### Calculated c-axis product of resistivity and mean free path, Drude plasma energy, longitudinal speed of sound and Fermi velocity for crystals of space group P3m1 that contain silicon

The table below holds calculated values of c-axis product of resistivity and mean free path, Drude plasma energy, longitudinal speed of sound and Fermi velocity for 6 crystals of space group P3m1 that contain silicon. All of them come from r2SCAN runs in the unnamed plane-wave code.

```
crystal  c-axis product of resistivity and mean free path (×10⁻¹⁶ Ω m²)  Drude plasma energy (eV)  longitudinal speed of sound (km/s)  mean Fermi velocity (×10⁵ m/s)
TaSiC2                                                            14.98                      3.74                                 6.7                             3.4
HfWSi                                                             43.75                      3.13                                 4.1                             3.4
HfMoSi                                                            29.28                      3.94                                 4.7                             4.0
TiNbSi                                                            17.15                      4.35                                 5.7                             4.1
ZrNbSi                                                            22.74                      4.43                                 5.4                             4.7
NbMoSi                                                             9.09                      6.08                                 5.8                             6.0
```

The longitudinal speed of sound ranges from 4.1 km/s for HfWSi to 6.7 km/s for TaSiC2. A higher longitudinal speed of sound tends to go with a smaller c-axis product of resistivity and mean free path. TaSiC2 breaks the pattern relative to NbMoSi. Its longitudinal speed of sound is higher (6.7 km/s against 5.8 km/s), and still its c-axis product of resistivity and mean free path is larger (14.98 ×10⁻¹⁶ Ω m² against 9.09 ×10⁻¹⁶ Ω m²).